Calculated values of maximum zone-centre phonon frequency without LO shift, elastic constant C12, elastic constant C44 and band gap across crystals of two elements

For 11 crystals of two elements, we calculated the maximum zone-centre phonon frequency without LO shift, elastic constant C12, elastic constant C44 and band gap with r2SCAN+rVV10, using the unnamed code, and the results are collected in the table below.

```
crystal  structure  max. phonon at Γ, no LO shift (cm⁻¹)  C12 (GPa)  C44 (GPa)  band gap (eV)
AlRh     CsCl type                                295.01        161      125.5          0.000
AlRu     CsCl type                                327.94        160      139.4          0.000
TaB2      P6_3/mmc                                894.28        128      267.0          0.000
Ge3Pb        P-4m2                                248.14         26       38.6          0.000
TaSe2     P6_3/mmc                                265.91         56        8.8          0.000
PbS      rock salt                                 61.78         17       20.1          0.585
MoTe2     P6_3/mmc                                293.24         33       18.2          0.873
WTe2      P6_3/mmc                                247.08         27       19.1          0.969
MoSe2     P6_3/mmc                                355.09         46       15.6          0.985
ZrS2     CdI2 type                                328.43         29       10.1          1.168
BN           P-6m2                               1375.19        205        6.6          4.863
```

In general, the band gap is smaller where the elastic constant C44 is higher, although the trend is not strict. Compare WTe2 with TaSe2. The elastic constant C44 is higher for WTe2 (19.1 GPa against 8.8 GPa), but the band gap of WTe2 is larger (0.969 eV against 0.000 eV). The values of the elastic constant C44 span from 6.6 GPa, found for BN, to 267.0 GPa, found for TaB2.